**Densities of states near the Fermi level for a set of crystals that contain cadmium**

For 6 crystals that contain cadmium I computed densities of states near the Fermi level at the PBE level in GPAW with local orbitals. The table gives the values. The mean atomic mass is given by the formula and was not part of the calculations.

| crystal | structure | mean atomic mass (u) | DOS within 0.2 eV of the Fermi level (states/eV per atom) |
|---|---|---|---|
| CdSb | NiAs type | 117 | 0.503 |
| CdSb | zinc blende | 117 | 0.866 |
| CdSb | wurtzite | 117 | 0.520 |
| Cd3Te2Se | P-3m1 | 112 | 0.335 |
| Cd2TeS | P4/mmm | 96 | 0.212 |
| CdCuGe2O6 | R3 | 42 | 0.350 |

Of all the crystals, CdSb (zinc blende) has the highest density of states near the Fermi level, at 0.866 states/eV per atom, and Cd2TeS has the lowest, at 0.212 states/eV per atom. The mean atomic mass and the density of states near the Fermi level tend to rise together: a higher mean atomic mass usually comes with a higher density of states near the Fermi level. Cd3Te2Se and CdCuGe2O6 are an exception. Cd3Te2Se has the higher mean atomic mass (112 u against 42 u). Yet its density of states near the Fermi level is lower, at 0.335 states/eV per atom against 0.350 states/eV per atom.